For 10 crystals of space group R-3c, we calculated the band gaps with SCAN, using VASP, and gathered the results in the table. The atomic positions and cell shapes come from an earlier relaxation with r2SCAN. The mean atomic mass is simply worked out from the formula, not calculated like the other properties.

| crystal | mean atomic mass (u) | band gap (eV) |
|---|---|---|
| In2O3 | 55.5 | 1.66 |
| LaYO3 | 55.2 | 4.94 |
| CdGeO3 | 46.6 | 1.66 |
| LaAlO3 | 42.8 | 4.40 |
| AlInO3 | 38.0 | 2.73 |
| Ga2O3 | 37.5 | 3.35 |
| CdCO3 | 34.5 | 3.32 |
| SrCO3 | 29.5 | 5.23 |
| Al | 27.0 | 0.00 |
| VBO3 | 21.9 | 0.59 |

Whatever the band gap, the mean atomic mass seems to go its own way in this table. No crystal in the table exceeds the band gap of SrCO3, at 5.23 eV, and none falls below that of Al, at 0.00 eV.